Each of the 6 crystals that contain indium below appears with its Poisson's ratio, shear modulus, elastic constant C44 and density. The values come from calculations with PBEsol in VASP.

| crystal | Poisson's ratio | shear modulus (GPa) | C44 (GPa) | density (g/cm³) |
|---|---|---|---|---|
| Al3InAs4 (P-43m) | 0.28 | 36 | 46 | 4.27 |
| AlGa2InAs4 (P-42m) | 0.27 | 37 | 47 | 5.01 |
| InNi (P6/mmm) | 0.29 | 58 | 49 | 8.58 |
| CaIn (CsCl type) | 0.25 | 23 | 40 | 4.70 |
| Ga2InAs3 (I-4m2) | 0.27 | 35 | 45 | 5.42 |
| In2O3 (R-3) | 0.30 | 60 | 47 | 6.82 |

As a rule, the crystals with the higher elastic constant C44 also show the higher density. Compare Al3InAs4 with CaIn: the elastic constant C44 of Al3InAs4, 46 GPa, exceeds that of CaIn, 40 GPa, yet the density of Al3InAs4, 4.27 g/cm³, is lower than the 4.70 g/cm³ of CaIn.